# Minimum optical phonon frequency, elastic constant C12 and elastic constant C33 for a set of crystals of three elements

We report the minimum optical phonon frequency, elastic constant C12 and elastic constant C33 of 18 crystals of three elements, calculated at the SevenNet-0 level with SevenNet 0.13.0. The formula alone determines the mean atomic mass listed in the table.

| crystal | structure | min. optical phonon at Γ (cm⁻¹) | C12 (GPa) | C33 (GPa) | mean atomic mass (u) |
|---|---|---|---|---|---|
| MgHgBi | P4/nmm | 26.85 | 24.6 | 57 | 145 |
| Hg3TeS2 | P3m1 | 17.83 | 31.0 | 68 | 132 |
| Cd3PbSe4 | R3m | 18.60 | 31.6 | 63 | 108 |
| KPbAs | P4_2/mmc | −109.24 | 21.3 | 43 | 107 |
| In2Ni3Pd | I4mm | 58.40 | 92.9 | 160 | 85 |
| MnNi2Pd | I4/mmm | 109.13 | 140.8 | 140 | 70 |
| VMo2N | P6_3/mmc | 20.83 | 330.0 | 459 | 64 |
| B6Sb5As | P3m1 | 42.92 | 89.3 | 200 | 62 |
| NbMnFe4 | P6_3mc | 81.01 | 101.2 | 264 | 62 |
| Al3Ga2As5 | R3m | 46.83 | 44.1 | 115 | 60 |
| Nb4CN2 | I4/mmm | 49.27 | 108.5 | 352 | 59 |
| Mg6TeSe5 | P3m1 | 29.57 | 34.1 | 69 | 56 |
| ScHgF4 | R-3m | 50.99 | 78.2 | 98 | 54 |
| ZnCdO2 | P3m1 | 66.62 | 85.5 | 180 | 52 |
| CrMoC2 | R-3m | −90.42 | 277.0 | 235 | 43 |
| TiCrN2 | P4/mmm | 91.59 | 324.9 | 615 | 32 |
| NbAl4C4 | P-3m1 | 60.39 | 156.2 | 311 | 28 |
| LiNiO2 | P4/mmm | 154.83 | 106.5 | 358 | 24 |

Across the set, elastic constant C33 spans 43 GPa (KPbAs) to 615 GPa (TiCrN2). A higher elastic constant C33 mostly goes with a higher elastic constant C12, though not in every case. This does not hold for LiNiO2 and CrMoC2: LiNiO2 has the higher elastic constant C33 (358 GPa against 235 GPa), but its elastic constant C12 is lower (106.5 GPa against 277.0 GPa). On average, elastic constant C33 is 475 GPa for the 3 crystals that contain nitrogen and 157 GPa for the rest.

Where the table lists a negative phonon frequency, the frequency is imaginary. This result implies that the crystal is not stable in the structure considered.